We calculate the volume per atom, minimum direct gap and formation energy of 13 crystals of space group C2/m. We use PBE and run the calculations in VASP 6.6.1. The table below shows the results. The column of mean atomic mass needs no calculation. The formula determines it.

\begin{tabular}{lrrrr}
\hline
crystal & mean atomic mass (u) & volume per atom (Å³) & minimum direct gap (eV) & formation energy (eV/atom) \\
\hline
Mg4HfSiO8 & 30.84 & 10.955 & 3.4 & -2.83 \\
GaInN2 & 53.14 & 11.791 & 0.2 & 0.22 \\
Sc4In3N7 & 44.45 & 12.196 & 1.7 & -0.92 \\
Hf3SnO8 & 65.18 & 12.692 & 2.6 & -3.06 \\
YScInN3 & 48.45 & 13.144 & 1.2 & -1.07 \\
LaAlO3 & 42.78 & 13.850 & 2.5 & -2.95 \\
LuInO3 & 67.56 & 13.903 & 2.6 & -2.56 \\
LaNbSn2O6 & 56.52 & 15.928 & 2.1 & -2.25 \\
Y4AsClO4 & 53.00 & 18.282 & 0.4 & -2.97 \\
MgZn2Cd2S5 & 54.02 & 18.659 & 0.8 & -0.65 \\
Bi4PBrO4 & 101.08 & 19.880 & 0.4 & -0.89 \\
LaLuTl2S4 & 106.36 & 27.688 & 1.8 & -1.49 \\
CsRbLu2Se4 & 110.53 & 30.923 & 2.1 & -1.69 \\
\hline
\end{tabular}

The table shows a trend. The minimum direct gap is usually smaller in crystals whose formation energy is higher. An exception is CsRbLu2Se4 against Y4AsClO4: CsRbLu2Se4 has the higher formation energy of the two (-1.69 eV/atom against -2.97 eV/atom), yet its minimum direct gap of 2.1 eV is larger than that of Y4AsClO4 (0.4 eV). At the top of the formation energy scale stands GaInN2, with 0.22 eV/atom. At the bottom stands Hf3SnO8, with -3.06 eV/atom.

PBE tends to overestimate volumes slightly. As a result, its densities are slightly too low.